### Crystals of space group C2/m: band gaps

Calculations with vdW-DF in SIESTA gave the band gaps shown here. The set covers 6 crystals of space group C2/m. The input structures had been relaxed with PBEsol first. Mean atomic mass comes from the formula, not from the calculations.

```
crystal     mean atomic mass (u)  band gap (eV)
ScInN2                        47            1.3
ScGaN2                        36            1.0
ScAlN2                        25            0.7
Cs2CrFeCl6                    59            0.0
Ge3Sn                         84            0.0
TaNbAl6                       54            0.0
```

A larger band gap usually goes with a lower mean atomic mass in this table. Compare ScInN2 and ScAlN2. ScInN2 has the larger band gap, 1.3 eV against 0.7 eV. Its mean atomic mass, 47 u, is still higher than the 25 u of ScAlN2.